For 12 crystals of space group P-6m2, elastic constant C12, shear modulus and minimum optical phonon frequency were calculated with PET-OMat-S, using UPET 0.3.1. The results are collected below.

| crystal | C12 (GPa) | shear modulus (GPa) | min. optical phonon at Γ (cm⁻¹) |
|---|---|---|---|
| NbMnFe4 | 56.05 | 62.18 | 88.1 |
| YGaN2 | 136.77 | 44.33 | -264.1 |
| W5Mo2N7 | 211.47 | 133.33 | 36.8 |
| Mn2SiSn | 85.14 | 75.07 | 88.8 |
| CoCuRu2 | 147.26 | 110.79 | 93.5 |
| ScV2IN2 | 56.40 | 74.64 | 49.0 |
| ZrHf3 | 60.66 | 52.60 | 55.1 |
| BaSc2Zr | 33.81 | 11.39 | 23.0 |
| DyFeCo4 | 87.59 | 58.98 | 77.4 |
| Al5Co3Ir2 | 98.60 | 38.24 | 29.4 |
| NiCu11 | 125.90 | 51.64 | 27.9 |
| NiPd2IrGe2 | 194.38 | 39.05 | -83.5 |

Crystals with higher minimum optical phonon frequencies mostly have higher shear moduli as well. The trend does not always hold. NbMnFe4 has a higher minimum optical phonon frequency than W5Mo2N7 (88.1 cm⁻¹ against 36.8 cm⁻¹), yet its shear modulus is lower: 62.18 GPa compared with 133.33 GPa. No crystal in the table exceeds the minimum optical phonon frequency of CoCuRu2, 93.5 cm⁻¹, and none falls below that of YGaN2, -264.1 cm⁻¹. The table reports imaginary phonon frequencies as negative numbers. Where one appears, the structure is not stable in this form.